## Calculated volume per atom and lattice parameter c of crystals with the wurtzite structure

Here we have calculated the volume per atom and lattice parameter c for 11 crystals with the wurtzite structure, using PET-OMAD-S as the method and UPET as the program, and collected the results in a table.

```
crystal,volume per atom (Å³),c (Å)
WC,12.48,5.9004
LiCl,20.10,6.1597
ZnTe,28.02,7.0609
BSb,17.81,6.0921
BAs,13.65,5.5810
LiBr,24.50,6.6096
LiI,31.77,7.2534
LiF,9.97,4.7914
GeC,11.89,5.2995
CuCl,18.46,6.1829
GeSe,26.77,5.6117
```

There is a clear trend between the volume per atom and the lattice parameter c. On the whole, the crystals with a larger volume per atom also show a larger lattice parameter c. Not every pair follows the trend, however. GeSe has a larger volume per atom than CuCl, with 26.77 Å³ compared with 18.46 Å³, but its lattice parameter c of 5.6117 Å is smaller than the 6.1829 Å of CuCl. The series LiF 9.97 Å³, LiCl 20.10 Å³, LiBr 24.50 Å³, LiI 31.77 Å³ replaces one element by the next one down its group, and the volume per atom increases with each replacement. Of all the crystals listed, LiI has the largest volume per atom (31.77 Å³) and LiF the smallest (9.97 Å³).